Calculated work function and density of states near the Fermi level of films with (11-20) faces that contain carbon

This table collects calculated work function and density of states near the Fermi level for 14 films with (11-20) faces that contain carbon. All values come from r2SCAN calculations carried out in VASP 6.6.1.

\begin{tabular}{lrrrr}
\hline
crystal & crystal structure & film & work function (eV) & DOS within 0.2 eV of the Fermi level (states/eV per atom) \\
\hline
Zr2Ti2C3N(11-20) & R-3m & 4.7 Å & 3.6 & 0.35 \\
LiMoC2(11-20) & R-3m & 4.6 Å & 4.8 & 0.48 \\
SnC(11-20) & R-3m & 5.3 Å & 4.0 & 0.34 \\
HfWC(11-20) & P3m1 & 7.7 Å & 3.5 & 0.63 \\
NbVC(11-20) & P3m1 & 4.5 Å & 3.5 & 0.81 \\
V2AsC(11-20) & P6\_3/mmc & 6.1 Å & 4.6 & 0.77 \\
Si3Ge3Sn2C2(11-20) & R3m & 5.6 Å & 4.9 & 0.36 \\
TaSi2C3(11-20) & P3m1 & 7.0 Å & 4.2 & 0.33 \\
ScBC(11-20) & P6\_3/mmc & 8.7 Å & 3.4 & 0.31 \\
TiTaCN(11-20) & R3m & 6.1 Å & 3.8 & 0.42 \\
TaMoCN(11-20) & P-6m2 & 7.3 Å & 3.9 & 0.46 \\
NbVCO(11-20) & R3m & 9.1 Å & 3.7 & 0.58 \\
Ge3Sn2C(11-20) & P3m1 & 5.9 Å & 4.6 & 0.44 \\
TaNbC(11-20) & P3m1 & 7.8 Å & 3.5 & 0.56 \\
\hline
\end{tabular}

In this table the highest density of states near the Fermi level belongs to NbVC(11-20) (0.81 states/eV per atom) and the lowest to ScBC(11-20) (0.31 states/eV per atom). The values give no sign of a systematic link between the work function and the density of states near the Fermi level.